What follows is a table of 12 crystals that contain copper with their mean nearest-neighbour distance, formation energy and density of states near the Fermi level. None of the values is measured. All were calculated at the PBEsol level using the unnamed code.

```
crystal,mean nearest-neighbour distance (Å),formation energy (eV/atom),DOS within 0.2 eV of the Fermi level (states/eV per atom)
Sc2CuO4 (I4/mmm),1.99,-2.6070,0.09
Lu2CuO4 (I4/mmm),2.06,-2.6902,0.10
Y2CuO4 (I4/mmm),2.09,-2.7655,0.10
Al4CuW (I4/mmm),2.58,-0.1076,0.15
Al4CuMo (I4/mmm),2.57,-0.1843,0.16
Al6NiCuPt2 (P3m1),2.47,-0.7156,0.20
AlCuPt2 (I4/mmm),2.63,-0.7149,0.25
LaCuO3 (R-3c),2.04,-2.0872,0.26
NiCuAgSn (P2_1/m),2.57,-0.0320,0.40
CuSiP2 (I-42d),2.24,-0.1440,0.53
CuAuPd4Sn2 (Pmmm),2.77,-0.3756,0.58
AlCuRu2 (Heusler),2.56,-0.0599,1.18
```

As a rule, though not a strict one, the crystals with a higher formation energy are also those with a higher density of states near the Fermi level. Al4CuW does not fit this tendency: its formation energy is higher than that of LaCuO3 (-0.1076 eV/atom against -2.0872 eV/atom), yet its density of states near the Fermi level is lower (0.15 states/eV per atom against 0.26 states/eV per atom). The highest formation energy in the table belongs to NiCuAgSn, at -0.0320 eV/atom, and the lowest to Y2CuO4, at -2.7655 eV/atom. If we separate out the 4 crystals that contain oxygen, their mean formation energy is -2.5375 eV/atom, against -0.2917 eV/atom for the rest.